Films with (110) faces that contain silicon: ionisation energy, electron affinity and minimum direct gap

For this exercise we computed the ionisation energy, electron affinity and minimum direct gap of 9 films with (110) faces that contain silicon with LDA, using CP2K, and collected the results in the following table. The structures entering these calculations come from an earlier relaxation with PBEsol.

| crystal | crystal structure | film | ionisation energy (eV) | electron affinity (eV) | minimum direct gap (eV) |
|---|---|---|---|---|---|
| SnSiO4(110) | C222_1 | 15.3 Å | 8.784 | 6.321 | 2.7 |
| Si4AsN3O2(110) | – | 9 Å, As at the surface | 5.528 | 4.698 | 1.5 |
| MgSiP2(110) | I-42d | 16.2 Å | 5.681 | 4.534 | 1.1 |
| Si4SbN3O2(110) | – | 9 Å, Sb at the surface | 5.056 | 4.431 | 1.7 |
| Si4PN3O2(110) | – | 9 Å, P at the surface | 5.901 | 4.074 | 1.9 |
| Si(110) | Ia-3 | 9.3 Å, H-capped | 4.496 | 4.051 | 0.4 |
| Sc2Si2O7(110) | C2/m | 15.2 Å | 7.560 | 3.582 | 4.1 |
| Si2N2O(110) | Cmc2_1 | 9.4 Å | 7.167 | 3.301 | 4.0 |
| SiGe(110) | zinc blende | 9.8 Å, H-capped | 4.349 | 3.257 | 1.1 |

Of all the crystals here, Sc2Si2O7(110) has the largest minimum direct gap (4.1 eV), while Si(110) has the smallest (0.4 eV). Crystals with a larger minimum direct gap tend to have a higher ionisation energy as well.

Not every pair follows the trend. Compare Si4SbN3O2(110) and MgSiP2(110): the minimum direct gap is 1.7 eV for Si4SbN3O2(110) and 1.1 eV for MgSiP2(110), while the ionisation energy is 5.056 eV and 5.681 eV, so here the ionisation energy is lower for the crystal whose minimum direct gap is larger. The 6 crystals that contain oxygen have a mean minimum direct gap of 2.6 eV, while the others average 0.9 eV.